**Calculated values for crystals with the half-Heusler structure: band gaps**

Collected below are the band gaps of 10 crystals with the half-Heusler structure, obtained from PBEsol calculations carried out with GPAW. For the structures themselves, a prior relaxation with r2SCAN was used. The mean atomic mass is not a calculated result. It follows directly from the chemical formula.

<table>
<tr><th>crystal</th><th>mean atomic mass (u)</th><th>band gap (eV)</th></tr>
<tr><td>LiMgN</td><td>15.08</td><td>2.4</td></tr>
<tr><td>LiMgP</td><td>20.74</td><td>1.5</td></tr>
<tr><td>ZrRhAs</td><td>89.69</td><td>1.3</td></tr>
<tr><td>TiCoSb</td><td>76.19</td><td>1.1</td></tr>
<tr><td>TiRhAs</td><td>75.23</td><td>0.8</td></tr>
<tr><td>HfRhAs</td><td>118.77</td><td>0.4</td></tr>
<tr><td>TiMoSi</td><td>57.30</td><td>0.0</td></tr>
<tr><td>TiAlMo</td><td>56.93</td><td>0.0</td></tr>
<tr><td>TiCuMo</td><td>69.12</td><td>0.0</td></tr>
<tr><td>MgCuSn</td><td>68.85</td><td>0.0</td></tr>
</table>

Ordering the crystals by band gap does not bring any clear order into their values of mean atomic mass. Replacing one element by the next member below it in the same group, as in TiRhAs 0.8 eV, ZrRhAs 1.3 eV, HfRhAs 0.4 eV, does not shift the band gap the same way at every step.